Each row of the table is one of 8 point defects in crystals that contain phosphorus, and the columns give the maximum atomic spin moment, maximum shift of a host atom, defect formation energy and gap between filled and empty levels. These values were obtained by calculation with rev-vdW-DF2 in VASP 6.6.1.

| crystal | crystal structure | defect | max. spin moment of an atom (μB) | max. shift of a host atom (Å) | defect formation energy (eV) | gap between filled and empty levels (eV) |
|---|---|---|---|---|---|---|
| NiPO3 | C2/m | O vacancy (site 2 of 2), cell of 29 atoms | 1.55 | 1.334 | 2.11 | 0.440 |
| MnNiP2S6 | C2 | Mn-on-P antisite, cell of 30 atoms | 3.92 | 0.609 | -0.26 | 0.000 |
| NiPS3 | C2/m | S-on-Ni antisite, cell of 30 atoms | 1.07 | 0.582 | 2.73 | 0.000 |
| Ni2SbPS6 | P31m | Sb-on-Ni antisite, cell of 30 atoms | 0.48 | 0.382 | 0.92 | 0.000 |
| AlPSe4 | I222 | Se-on-P antisite, cell of 36 atoms | 0.11 | 0.374 | 1.94 | 0.047 |
| MnPS3 | C2/m | S vacancy (site 1 of 2), cell of 29 atoms | 4.14 | 0.305 | 1.24 | 0.759 |
| BPS4 | I222 | P-on-S antisite, +2.4% biaxial strain in the (001) plane, cell of 36 atoms | 0.31 | 0.077 | 1.83 | 0.474 |
| BP | P-6m2 | P vacancy (site 1 of 2), cell of 35 atoms | 0.12 | 0.053 | 6.55 | 0.000 |

The maximum atomic spin moment and the gap between filled and empty levels do not follow each other in any clear way across these crystals.